The elastic constant C33, volume per atom and elastic constant C11 of crystals of three elements

For 6 crystals of three elements, the elastic constant C33, volume per atom and elastic constant C11 were calculated with PET-OMat-S in UPET, and the results are collected in the following table.

```
crystal            C33 (GPa)  volume per atom (Å³)  C11 (GPa)
Mg3SeS2 (I-4m2)        63.19                  24.3         79
Li2AgP (P6_3/mmc)     106.39                  15.6        124
Sn2TeS (P4/mmm)       112.75                  29.3         74
Mn3Zn2Ga (P4/mmm)     136.41                  13.6        180
Ta5Al2C3 (R-3m)       329.39                  13.9        355
TaW2C2 (P6_3/mmc)     492.42                  12.7        441
```

A tendency is seen for the elastic constant C11 to decrease as the volume per atom increases: crystals with a larger volume per atom mostly show a lower elastic constant C11. Comparison of Ta5Al2C3 with Mn3Zn2Ga shows a departure from this pattern. The volume per atom of Ta5Al2C3 is larger (13.9 Å³ compared with 13.6 Å³), whereas its elastic constant C11 is higher (355 GPa compared with 180 GPa). The largest volume per atom in the table is found for Sn2TeS (29.3 Å³), and the smallest volume per atom for TaW2C2 (12.7 Å³).